Crystals that contain gallium: mean nearest-neighbour distance and formation energy

Calculated with PBEsol in VASP 6.6.1, the mean nearest-neighbour distance and formation energy of 7 crystals that contain gallium are collected in the table below. Mean atomic masses in the table follow from the formulas and are not results of the calculations.

| crystal | mean nearest-neighbour distance (Å) | mean atomic mass (u) | formation energy (eV/atom) |
|---|---|---|---|
| Sc3Al3GaBN8 (Pm) | 1.85 | 26 | -1.255 |
| Sc2Nb2AlGa3Sb4 (Cm) | 2.81 | 83 | -0.338 |
| Ga2SbP (R-3m) | 2.62 | 73 | -0.037 |
| GaIn3Sb2As2 (Fmm2) | 2.60 | 101 | -0.128 |
| GaIn6As2P5 (I4mm) | 2.64 | 76 | -0.019 |
| Y2GaP3 (P-6m2) | 2.72 | 57 | -0.892 |
| GaInCu2O4 (P-3m1) | 1.90 | 47 | -1.248 |

The highest formation energy in the table belongs to GaIn6As2P5 (-0.019 eV/atom), the lowest to Sc3Al3GaBN8 (-1.255 eV/atom). Where the formation energy is higher, the mean atomic mass tends to be higher too. Compared with Sc2Nb2AlGa3Sb4, Ga2SbP has the higher formation energy (-0.037 eV/atom against -0.338 eV/atom), yet its mean atomic mass, at 73 u against 83 u, is lower. A further exception is GaIn6As2P5: its formation energy of -0.019 eV/atom is higher than the -0.128 eV/atom of GaIn3Sb2As2, yet its mean atomic mass, 76 u, is lower than that of GaIn3Sb2As2 (101 u). The 3 crystals that contain antimony have a mean formation energy of -0.168 eV/atom, the others one of -0.853 eV/atom.